Below are 8 gallium-doped crystals that contain nitrogen with their distance to the site's neighbours and gap between filled and empty levels. All values were calculated with LDA in VASP 6.6.1.

| crystal | crystal structure | defect | mean distance to neighbours (Å) | gap between filled and empty levels (eV) |
|---|---|---|---|---|
| AlN | wurtzite | Ga-doped, cell of 48 atoms | 1.9287 | 4.25 |
| InAlN2 | P3m1 | Ga-doped, cell of 36 atoms | 1.9907 | 1.01 |
| Sc2AlN3 | Cmcm | Ga-doped, cell of 24 atoms | 2.1830 | 0.30 |
| YSc2AlN4 | P2/m | Ga-doped, cell of 32 atoms | 2.2519 | 0.15 |
| Si3Ge3N8 | C2 | Ga-doped, cell of 28 atoms | 1.8765 | 0.00 |
| Si3N4 | I-43d | Ga-doped, cell of 28 atoms | 1.8874 | 0.00 |
| Si5GeN8 | I-4 | Ga-doped, cell of 28 atoms | 1.9079 | 0.00 |
| Ge3Sn3N8 | Pm | Ga-doped, cell of 28 atoms | 1.8865 | 0.00 |

Broadly, the larger the distance to the site's neighbours, the larger the gap between filled and empty levels, though the rule is not strict. Ga-doped YSc2AlN4 has a larger distance to the site's neighbours than Ga-doped AlN (2.2519 Å against 1.9287 Å), but its gap between filled and empty levels, 0.15 eV, is smaller than that of Ga-doped AlN, 4.25 eV. If you take the 4 crystals that contain aluminium, their mean gap between filled and empty levels comes to 1.43 eV, against 0.00 eV for the remainder.